The table below lists change in volume per atom, distance to the site's neighbours and substitution energy for 12 point defects in crystals that contain tin. All values were calculated with PET-OMat-S in UPET 0.3.1.

```
crystal      crystal structure                      defect  change in volume (%)  mean distance to neighbours (Å)  substitution energy (eV)
Si3Ge2Sn2C3               P3m1   P-doped, cell of 30 atoms                −2.894                           1.8712                       0.7
ZnSnO3                     R-3  Al-doped, cell of 40 atoms                −1.832                           1.9639                      −2.1
Cu2ZnSnSe4               I-42m  Ga-doped, cell of 32 atoms                −1.718                           2.4727                      −0.6
LiPd2Sn                Heusler  Co-doped, cell of 32 atoms                −0.954                           2.6920                       1.4
GeSnTeS                    R3m  Sb-doped, cell of 28 atoms                −0.728                           2.7821                       0.7
Zr5Sn2C3                  R-3m   N-doped, cell of 30 atoms                −0.524                           2.3290                      −1.6
Si2Ge3Sn                 I-4m2  In-doped, cell of 30 atoms                −0.096                           2.6148                       0.2
Si5Ge8Sn3                 Pmm2  Ga-doped, cell of 32 atoms                 0.412                           2.4802                      −0.2
Cu3Sn                 P6_3/mmc  Sb-doped, cell of 24 atoms                 0.542                           2.7958                       0.3
CdSnSe2                 P4/mmm  In-doped, cell of 32 atoms                 0.992                           3.1138                       0.0
LiAuSn2                  P-3m1  Cd-doped, cell of 36 atoms                 2.191                           3.0414                       0.7
ZnSnAs2                    R3m  Te-doped, cell of 28 atoms                 2.304                           2.7593                      −0.3
```

For distance to the site's neighbours, In-doped CdSnSe2 is at the top with 3.1138 Å. P-doped Si3Ge2Sn2C3 is at the bottom with 1.8712 Å. Crystals with a larger distance to the site's neighbours mostly have a larger change in volume per atom as well. It is a tendency, not a strict rule. Sb-doped GeSnTeS is one case that doesn't fit. Its distance to the site's neighbours of 2.7821 Å is larger than the 2.4802 Å of Ga-doped Si5Ge8Sn3. Its change in volume per atom of −0.728 % is smaller than the 0.412 % of Ga-doped Si5Ge8Sn3. Another exception is Co-doped LiPd2Sn compared with N-doped Zr5Sn2C3. Co-doped LiPd2Sn has the larger distance to the site's neighbours, at 2.6920 Å against 2.3290 Å. Its change in volume per atom is nonetheless smaller, at −0.954 % against −0.524 % for N-doped Zr5Sn2C3. The distance to the site's neighbours hardly differs between Sb-doped GeSnTeS and Te-doped ZnSnAs2 (2.7821 Å and 2.7593 Å). The change in volume per atom does: −0.728 % for Sb-doped GeSnTeS, 2.304 % for Te-doped ZnSnAs2. The 3 crystals that contain silicon have a mean distance to the site's neighbours of 2.3221 Å. The others average 2.6611 Å.

Each defect is neutral. Its energy is for atoms exchanged with the pure elements.